## Computed values of maximum gap near the Fermi level, distance to the site's neighbours and change in volume per atom for point defects in crystals that contain germanium

The following table gives calculated values for the maximum gap near the Fermi level, distance to the site's neighbours and change in volume per atom of 8 point defects in crystals that contain germanium. All values come from PBE calculations performed in Quantum ESPRESSO 7.5.

| crystal | crystal structure | defect | max. gap near the Fermi level (eV) | mean distance to neighbours (Å) | change in volume (%) |
|---|---|---|---|---|---|
| SiGeO4 | Cc | 16.7% Al | 3.9 | 1.7508 | 2.5 |
| Si3GeO8 | Cmmm | In-doped, cell of 24 atoms | 2.9 | 2.0705 | 8.0 |
| HfGeO4 | I4_1/a | Sb-doped, cell of 24 atoms | 2.0 | 2.2778 | 2.0 |
| TiGeO4 | P-42_1m | Sc-doped, cell of 24 atoms | 1.7 | 2.0772 | 2.2 |
| Si2GeN4 | Pm | 12.5% Sb | 1.7 | 2.0699 | 4.6 |
| TiPtGe | half-Heusler | Au-doped, cell of 24 atoms | 0.9 | 2.6440 | 0.9 |
| SiGe | P3m1 | As-doped, cell of 54 atoms | 0.5 | 2.4932 | 0.5 |
| Mg4SiGe | R-3m | 25% Li, +1.6% biaxial strain in the (0001) plane | 0.2 | 2.7853 | −1.0 |

Among the crystals in the table, In-doped Si3GeO8 has the largest change in volume per atom, at 8.0 %, while Mg4SiGe with 25% Li has the smallest, at −1.0 %. A larger distance to the site's neighbours is usually accompanied by a smaller change in volume per atom in this table. Not every pair follows the trend. In-doped Si3GeO8, whose distance to the site's neighbours is larger than that of SiGeO4 with 16.7% Al (2.0705 Å versus 1.7508 Å), has a change in volume per atom of 8.0 %, which is larger than the 2.5 % found for SiGeO4 with 16.7% Al. Although the distance to the site's neighbours of In-doped Si3GeO8 (2.0705 Å) is close to that of Sc-doped TiGeO4 (2.0772 Å), the two differ markedly in change in volume per atom, with 8.0 % and 2.2 %. Those 4 crystals in the table that contain oxygen average 3.7 % in change in volume per atom, while the others average 1.2 %.